# Electron affinity, minimum direct gap and ionisation energy of films with (11-20) faces

Listed here are the electron affinity, minimum direct gap and ionisation energy of 18 films with (11-20) faces. All values were obtained from RPBE calculations run in SIESTA. The crystal structures had been relaxed beforehand with PBE, a different method from the one used here.

| crystal | crystal structure | film | electron affinity (eV) | minimum direct gap (eV) | ionisation energy (eV) |
|---|---|---|---|---|---|
| Mg2ZnCdS4(11-20) | P3m1 | 4.0 Å | 2.9 | 3.39 | 6.2 |
| ZnS(11-20) | P6_3mc | 7.7 Å | 3.1 | 3.06 | 6.2 |
| LaGaO3(11-20) | R-3c | 11.2 Å | 3.2 | 2.72 | 5.8 |
| Cd5Se4S(11-20) | R3m | 4.3 Å | 3.5 | 2.25 | 5.8 |
| Ga2O3(11-20) | R-3 | 10.2 Å | 5.4 | 2.16 | 7.4 |
| Mg2Cd2TeSe3(11-20) | P3m1 | 8.8 Å | 3.7 | 2.15 | 5.8 |
| Ga2AsP(11-20) | R3m | 4.0 Å | 3.2 | 2.07 | 5.2 |
| AlIn4As5(11-20) | R3m | 4.3 Å | 3.2 | 1.94 | 5.0 |
| AlAs(11-20) | wurtzite | 8.1 Å | 3.5 | 1.82 | 5.3 |
| GaAlP2(11-20) | R3m | 7.8 Å | 4.0 | 1.78 | 5.4 |
| SiGe(11-20) | P3m1 | 6.0 Å, H-capped | 3.0 | 1.67 | 4.7 |
| Cd2HgSeS2(11-20) | P3m1 | 8.5 Å | 4.1 | 1.51 | 5.6 |
| ZnSiN2(11-20) | P3m1 | 6.2 Å | 3.7 | 1.39 | 5.1 |
| Si3Ge2Sn(11-20) | P3m1 | 8.1 Å, H-capped | 3.2 | 1.31 | 4.5 |
| CdPbTe2(11-20) | R-3m | 9.0 Å | 3.8 | 1.30 | 4.6 |
| TiSiC2(11-20) | P6_3mc | 6.4 Å | 3.0 | 0.96 | 3.7 |
| AlB2P3(11-20) | P3m1 | 8.5 Å | 4.5 | 0.83 | 5.0 |
| Ba3SbN(11-20) | P6_3/mmc | 11.4 Å | 0.5 | 0.69 | 1.2 |

The largest minimum direct gap in the table is found for Mg2ZnCdS4(11-20) (3.39 eV), and the smallest minimum direct gap for Ba3SbN(11-20) (0.69 eV). Ionisation energy and minimum direct gap follow each other loosely: the crystals with a higher ionisation energy are mostly those with a larger minimum direct gap. A counterexample is given by Cd2HgSeS2(11-20) and AlIn4As5(11-20). Although Cd2HgSeS2(11-20) has the higher ionisation energy (5.6 eV against 5.0 eV), a smaller minimum direct gap is obtained for it (1.51 eV against 1.94 eV). When only the 3 crystals that contain zinc are considered, the mean minimum direct gap is 2.61 eV. The rest average 1.68 eV.